The table below lists the surface energy and mean nearest-neighbour distance of 14 films that contain indium, calculated with SevenNet-0 in SevenNet 0.13.0.

\begin{tabular}{lrrrr}
\hline
crystal & crystal structure & film & surface energy (J/m²) & mean nearest-neighbour distance (Å) \\
\hline
In4Au(110) & Ccce & 8.6 Å & 0.36 & 2.80 \\
GaIn4Bi3As2(100) & I-4m2 & 6.9 Å & 0.29 & 2.74 \\
AlInSbAs(11-20) & R3m & 6.5 Å & 0.34 & 2.58 \\
In5AsP4(100) & Imm2 & 8.5 Å & 0.49 & 2.56 \\
AlInAs2(11-20) & R3m & 4.2 Å & 0.37 & 2.49 \\
AlInSbP(11-20) & P3m1 & 4.3 Å & 0.29 & 2.48 \\
Al2GaInP4(11-20) & P3m1 & 7.8 Å & 0.62 & 2.37 \\
ScNbInC(10-10) & P6\_3mc & 8.4 Å & 1.66 & 2.36 \\
ScInN2(110) & P4/mmm & 4.6 Å & 0.81 & 2.19 \\
LaInO3(001) & Pnma & 5.8 Å & 0.83 & 2.14 \\
In2O3(100) & C2/m & 5.8 Å & 0.65 & 2.12 \\
YScAlInN4(010) & Cm & 8.8 Å & 0.96 & 1.99 \\
GaInO3(100) & C2/m & 12.7 Å & 0.37 & 1.93 \\
ScAl2InO6(010) & P2\_1/c & 7.7 Å & 0.98 & 1.81 \\
\hline
\end{tabular}

The surface energy of Al2GaInP4(11-20) (0.62 J/m²) and that of ScNbInC(10-10) (1.66 J/m²) differ clearly, even though their mean nearest-neighbour distance is almost the same (2.37 Å and 2.36 Å). Mean nearest-neighbour distance and surface energy run roughly against each other: the crystals with a larger mean nearest-neighbour distance mostly have a lower surface energy. A counterexample is given by ScNbInC(10-10) and GaInO3(100). Although ScNbInC(10-10) has the larger mean nearest-neighbour distance (2.36 Å against 1.93 Å), a higher surface energy is obtained for it (1.66 J/m² against 0.37 J/m²). The mean surface energy is 1.10 J/m² for the 4 crystals that contain scandium and 0.46 J/m² for all others in the table.